**Calculated formation energy, volume per atom and density of states near the Fermi level of crystals of space group R3m**

The table lists the formation energy, volume per atom and density of states near the Fermi level of 12 crystals of space group R3m, calculated with PBE+D3(BJ) in VASP.

```
crystal,formation energy (eV/atom),volume per atom (Å³),DOS within 0.2 eV of the Fermi level (states/eV per atom)
GaAuTeS,-0.211,25.458,0.119
Tl2GePbTe2,0.095,35.478,0.161
MnAlGaSe4,-0.527,23.189,0.241
CdGe2SnTe2,-0.002,30.106,0.244
In2Te2S,-0.327,27.350,0.300
InBSbAs,0.139,20.916,0.373
NbMoS4,-1.076,17.659,0.415
VSiBC,-0.076,9.044,0.428
AlCuNCl,-0.025,15.627,0.470
Ni2TeS,-0.231,16.573,0.588
TiReSe2S2,-0.715,18.585,0.691
Re2SeS3,-0.308,17.462,0.803
```

Ordered by volume per atom, the crystals fall roughly into the reverse order of density of states near the Fermi level. The trend does not hold for TiReSe2S2 relative to VSiBC. The volume per atom is larger for TiReSe2S2 (18.585 Å³) than for VSiBC (9.044 Å³), while the density of states near the Fermi level is higher for TiReSe2S2 (0.691 states/eV per atom) than for VSiBC (0.428 states/eV per atom). The smallest volume per atom, 9.044 Å³, belongs to VSiBC, and the largest, 35.478 Å³, to Tl2GePbTe2. NbMoS4 and Re2SeS3 are almost alike in volume per atom, at 17.659 Å³ and 17.462 Å³, while their values of density of states near the Fermi level, 0.415 states/eV per atom and 0.803 states/eV per atom, are well apart.